# Debye temperature and minimum optical phonon frequency for a set of crystals of space group P3m1

This table holds calculated Debye temperature and minimum optical phonon frequency for 12 crystals of space group P3m1. The method is MACE-MPA-0, the program MACE.

| crystal | elastic Debye temperature (K) | min. optical phonon at Γ (cm⁻¹) |
|---|---|---|
| ZrTaNb4N6 | 631.8 | 65 |
| TaNb4CN4 | 578.6 | 73 |
| FeMoAsP | 478.6 | 150 |
| Ga2BP3 | 428.6 | 74 |
| Zn2CuO3 | 334.0 | 60 |
| Co3CuAg2 | 318.5 | 23 |
| TaMo5N6 | 290.9 | 25 |
| ZnCdO2 | 289.7 | 67 |
| Zn4TeS3 | 274.0 | 38 |
| Co3Ni4Sn4 | 270.3 | 43 |
| AlGa2Sb2As | 256.8 | 40 |
| MgHg2Te3 | 150.6 | 23 |

As a rule, where the minimum optical phonon frequency is higher, the Debye temperature is higher too. Against this tendency, Co3Ni4Sn4 has a higher minimum optical phonon frequency than Co3CuAg2 (43 cm⁻¹ against 23 cm⁻¹) and yet a lower Debye temperature (270.3 K against 318.5 K).